Calculated densities of states near the Fermi level for crystals of space group P4/mmm

The table lists the densities of states near the Fermi level of 8 crystals of space group P4/mmm, calculated with revPBE in GPAW. The crystal structures were relaxed with PBEsol before these calculations. The mean atomic mass is not a calculated result. It follows directly from the formula.

| crystal | DOS within 0.2 eV of the Fermi level (states/eV per atom) | mean atomic mass (u) |
|---|---|---|
| ZrHfC2 | 0.1 | 73 |
| YTiAl2O6 | 0.3 | 29 |
| Li2InSb | 0.3 | 63 |
| HfTaPb2O6 | 0.3 | 87 |
| Al3Cu2Ag | 0.3 | 53 |
| Sr2TiRuO6 | 0.4 | 42 |
| HfWO4 | 0.7 | 71 |
| BaSrIr2O6 | 0.8 | 71 |

The density of states near the Fermi level is highest for BaSrIr2O6, at 0.8 states/eV per atom, and lowest for ZrHfC2, at 0.1 states/eV per atom. No clear trend links the mean atomic mass to the density of states near the Fermi level across these crystals.